Using VASP with r2SCAN, we obtained the maximum zone-centre phonon frequency without LO shift and volume per atom of 14 crystals that contain gallium, listed below.

| crystal | structure | max. phonon at Γ, no LO shift (cm⁻¹) | volume per atom (Å³) |
|---|---|---|---|
| Ga3AlN4 | Cmmm | 698.2 | 9.131 |
| Sc2GaN3 | I4/mmm | 674.1 | 10.898 |
| GaIn2N3 | P-3m1 | 585.2 | 11.580 |
| ScGaN2 | P3m1 | 634.4 | 12.967 |
| AlGaIn2N4 | P-4m2 | 699.0 | 13.100 |
| MnGa | P4/mmm | 247.1 | 13.585 |
| GaCuS2 | P4/mmm | 317.8 | 15.672 |
| Ga2AsN | P-4m2 | 469.1 | 16.492 |
| GaIn5As2N4 | P31m | 583.8 | 18.439 |
| Ga4AsP3 | P-4m2 | 382.2 | 20.831 |
| GaIn2As2P | Imm2 | 323.1 | 25.568 |
| Ga4Sb3P | P-43m | 308.6 | 26.457 |
| Ga3Sb2As | I-4m2 | 244.2 | 26.746 |
| GaIn5As6 | P-4m2 | 247.6 | 27.496 |

The volume per atom ranges from 9.131 Å³ for Ga3AlN4 to 27.496 Å³ for GaIn5As6. Crystals with a higher maximum zone-centre phonon frequency without LO shift tend to have a smaller volume per atom. An exception appears for Ga4AsP3 and MnGa, where Ga4AsP3 has the higher maximum zone-centre phonon frequency without LO shift (382.2 cm⁻¹ against 247.1 cm⁻¹) but a larger volume per atom (20.831 Å³ against 13.585 Å³).